### Calculated density, mean nearest-neighbour distance and lattice parameter c of crystals of space group R-3c that contain oxygen

The table below collects the calculated density, mean nearest-neighbour distance and lattice parameter c of 14 crystals of space group R-3c that contain oxygen, obtained with rigid-ion Morse in LAMMPS. Unlike the other columns, the mean atomic mass comes from the formula, not from the calculations.

| crystal | density (g/cm³) | mean atomic mass (u) | mean nearest-neighbour distance (Å) | c (Å) |
|---|---|---|---|---|
| MgTiO3 | 3.859 | 24 | 1.9630 | 13.38 |
| Sc2O3 | 3.900 | 28 | 2.0848 | 14.44 |
| Ca3TiCoO6 | 3.999 | 29 | 2.0674 | 10.68 |
| Ca3TiNiO6 | 4.024 | 29 | 2.0627 | 10.62 |
| ScAlO3 | 4.047 | 24 | 1.9363 | 12.81 |
| Al2O3 | 4.061 | 20 | 1.8163 | 13.01 |
| Sr4ZrO6 | 4.992 | 49 | 2.2801 | 12.30 |
| Cr2O3 | 5.141 | 30 | 1.9436 | 13.60 |
| Fe2O3 | 5.580 | 32 | 1.9099 | 13.42 |
| Ba4ZrO6 | 5.950 | 67 | 2.3460 | 13.08 |
| SrSnO3 | 6.310 | 51 | 2.1652 | 14.05 |
| GdAlO3 | 7.182 | 46 | 1.9965 | 13.07 |
| BaSnO3 | 7.191 | 61 | 2.2335 | 14.29 |
| Gd2O3 | 7.856 | 72 | 2.2677 | 15.60 |

Between Al2O3 and Ba4ZrO6 lies the full spread in mean nearest-neighbour distance, from 1.8163 Å to 2.3460 Å. A higher mean atomic mass is, for the most part, accompanied by a larger mean nearest-neighbour distance. One exception is Fe2O3: its mean atomic mass is higher than that of Sc2O3 (32 u against 28 u), yet its mean nearest-neighbour distance, 1.9099 Å, is smaller than that of Sc2O3, 2.0848 Å.